Computed volume per atom and density for crystals of space group Cmm2

The following table holds calculated volume per atom and density for 8 crystals of space group Cmm2. GPAW 26.7.0 was used with LDA for all of them.

```
crystal     volume per atom (Å³)  density (g/cm³)
TiGeSn2O8                   10.7            6.286
NbAg3Te2S2                  26.8            5.696
Zr2GeSnO8                   11.4            6.096
SiGe2SnO8                    9.4            6.152
Si2Ge3Sn2C                  20.8            5.236
Hf2GeSnO8                   11.3            8.259
ZnAl2Se2S2                  21.0            3.848
VCu3Se2S2                   19.1            5.042
```

The volume per atom and the density tend to move in opposite directions. There may be exceptions. The tendency does not hold for NbAg3Te2S2 and VCu3Se2S2. The volume per atom of NbAg3Te2S2 is 26.8 Å³, that of VCu3Se2S2 is 19.1 Å³. The density of NbAg3Te2S2 is 5.696 g/cm³, that of VCu3Se2S2 is 5.042 g/cm³, so it is higher for NbAg3Te2S2. The atoms of NbAg3Te2S2 take up more room than those of VCu3Se2S2. Yet NbAg3Te2S2 has the higher density. The reason is the mean atomic mass: 92.0 u for NbAg3Te2S2, 58.0 u for VCu3Se2S2. The heavier atoms more than make up for the extra volume. The mean density is 6.698 g/cm³ for the 4 crystals that contain oxygen. It is 4.955 g/cm³ for the others.